Here we collect 16 crystals of space group R3m. For each, the longitudinal speed of sound and mean nearest-neighbour distance were calculated with PET-OMat-S, using UPET.

| crystal | longitudinal speed of sound (km/s) | mean nearest-neighbour distance (Å) |
|---|---|---|
| NaLiMgMn3O8 | 6.590 | 1.9530 |
| Sc3HfRu8 | 5.296 | 2.7303 |
| TaGeC2 | 5.633 | 2.0418 |
| TiWCN | 6.705 | 2.1357 |
| Al2Ga3SbAs4 | 4.856 | 2.5026 |
| MgCu3HgS5 | 4.288 | 2.3124 |
| GaIn4Sb3P2 | 3.768 | 2.6517 |
| HfSi4C5 | 7.799 | 1.9261 |
| AlGa4Sb3P2 | 4.530 | 2.5072 |
| Ti4AlCN4 | 9.524 | 2.1130 |
| Ag4Bi4Se7S | 3.163 | 2.8711 |
| AlGa3InAs5 | 4.619 | 2.5017 |
| Ga3In4N7 | 5.903 | 2.0486 |
| Ga7Sb2As2P3 | 4.708 | 2.4629 |
| Al3GaSb3P | 4.804 | 2.5383 |
| Mg2Cd2TeSe3 | 3.714 | 2.6463 |

For the mean nearest-neighbour distance, the two extremes are Ag4Bi4Se7S, at 2.8711 Å, and HfSi4C5, at 1.9261 Å. Crystals with a larger mean nearest-neighbour distance mostly have a lower longitudinal speed of sound, although this is a tendency rather than a strict rule. An exception appears with Sc3HfRu8 and MgCu3HgS5. The longitudinal speed of sound of Sc3HfRu8 is higher (5.296 km/s, against 4.288 km/s for MgCu3HgS5), even though Sc3HfRu8 has the larger mean nearest-neighbour distance (2.7303 Å, against 2.3124 Å). Although TiWCN and Ti4AlCN4 share nearly the same mean nearest-neighbour distance, 2.1357 Å and 2.1130 Å, they differ clearly in longitudinal speed of sound, which is 6.705 km/s for TiWCN and 9.524 km/s for Ti4AlCN4.